## Calculated minimum optical phonon frequency, basal-plane thermal expansion coefficient at 300 K and mean nearest-neighbour distance of crystals of two elements

The table below lists the minimum optical phonon frequency, basal-plane thermal expansion coefficient at 300 K and mean nearest-neighbour distance of 13 crystals of two elements. I calculate all values with r2SCAN in VASP 6.6.1.

```
crystal	structure	min. optical phonon at Γ (cm⁻¹)	basal-plane thermal expansion coefficient at 300 K (×10⁻⁶/K)	mean nearest-neighbour distance (Å)
HgTe	P3_221	20	30.19	2.7158
InAu2	I4/mmm	73	29.80	2.8190
HgSe	P3_221	29	24.27	2.5163
HgS	P3_221	36	22.80	2.3804
InAs	NiAs type	68	17.86	2.8586
SiO2	I-42d	140	15.78	1.6127
SiO2	P3_221	133	12.12	1.6125
TiSe	WC type	254	10.04	2.6008
VSe	WC type	294	9.99	2.5100
MoP	NiAs type	169	8.35	2.4575
WSi2	P6_222	161	7.83	2.5620
CrSi2	P6_222	211	7.80	2.4529
BeO	P4_2/mnm	189	5.09	1.6143
```

As a rule, though not a strict one, a crystal with a larger basal-plane thermal expansion coefficient at 300 K has a lower minimum optical phonon frequency. TiSe and WSi2 go against this: TiSe has the larger basal-plane thermal expansion coefficient at 300 K (10.04 ×10⁻⁶/K against 7.83 ×10⁻⁶/K), yet its minimum optical phonon frequency is higher, 254 cm⁻¹ against 161 cm⁻¹. The mean basal-plane thermal expansion coefficient at 300 K is 25.75 ×10⁻⁶/K among the crystals that contain mercury (there are 3) and 12.47 ×10⁻⁶/K among the others.